This table holds calculated values of the band gaps for 7 crystals that contain germanium. The calculations were done in VASP at the r2SCANh level. We take the crystal structures as relaxed earlier with r2SCAN. The mean atomic mass is simply worked out from the formula, so it is not a result of the calculations.

```
crystal       structure  mean atomic mass (u)  band gap (eV)
Ag2GeTe3         Cmc2_1                 111.9            0.7
SiGe              P-6m2                  50.4            1.0
SiGe        zinc blende                  50.4            1.2
CaCu2GeTe4        I-42m                  93.8            1.3
GeSn3O8            Pmmm                  46.4            2.5
GeO2             P6_222                  34.9            5.0
Sc2GeO5            C2/c                  30.3            5.9
```

The largest band gap in the table belongs to Sc2GeO5 (5.9 eV). The smallest band gap belongs to Ag2GeTe3 (0.7 eV). There is a general tendency for the band gap to be smaller in crystals whose mean atomic mass is higher. An exception appears with CaCu2GeTe4 and SiGe (P-6m2). The band gap of CaCu2GeTe4 is larger (1.3 eV, against 1.0 eV for SiGe (P-6m2)), even though CaCu2GeTe4 has the higher mean atomic mass (93.8 u, against 50.4 u). Averaged over the 3 crystals that contain oxygen, the band gap is 4.5 eV, compared with 1.1 eV for the remaining crystals.